The following table reports calculated electron affinity, mean nearest-neighbour distance, ionisation energy and surface energy for 10 films that contain scandium, obtained with LDA in CP2K.

```
crystal           crystal structure   film  electron affinity (eV)  mean nearest-neighbour distance (Å)  ionisation energy (eV)  surface energy (J/m²)
YSc2N3(010)                    Immm  4.6 Å                    3.05                                2.133                    3.38                    1.3
KScO2(11-20)                   R-3m  9.6 Å                    1.29                                2.156                    4.11                    1.3
ScInN2(001)                I4_1/amd  6.8 Å                    4.01                                2.183                    4.16                    1.2
Sc2AlN3(100)                   C2/m  9.2 Å                    3.72                                2.028                    4.34                    3.3
Sc2InN3(010)                   Immm  4.5 Å                    3.07                                2.167                    4.46                    1.2
Sc2GeTe2Se2(100)               Imm2  8.3 Å                    4.38                                2.632                    4.76                    0.4
Sc2GeS4(100)                  I-4m2  7.8 Å                    4.30                                2.437                    4.78                    0.6
Sc2GeTe3Se(100)                Imm2  8.6 Å                    4.50                                2.659                    4.82                    0.4
Sc2GeTe4(100)                 I-4m2  5.8 Å                    4.52                                2.737                    5.15                    0.3
ScZnAlO4(11-20)                 R3m  6.5 Å                    2.95                                1.860                    5.61                    0.6
```

The highest surface energy in the table belongs to Sc2AlN3(100) (3.3 J/m²) and the lowest surface energy to Sc2GeTe4(100) (0.3 J/m²). In general, the ionisation energy decreases as the surface energy increases, so that a higher surface energy mostly goes with a lower ionisation energy. Comparing ScZnAlO4(11-20) and Sc2GeTe2Se2(100) shows a deviation from this behaviour, since ScZnAlO4(11-20) combines a higher surface energy (0.6 J/m² against 0.4 J/m²) with an ionisation energy that is higher (5.61 eV against 4.76 eV). Separating the 4 crystals that contain nitrogen from the rest gives mean values of the surface energy of 1.8 J/m² and 0.6 J/m², respectively.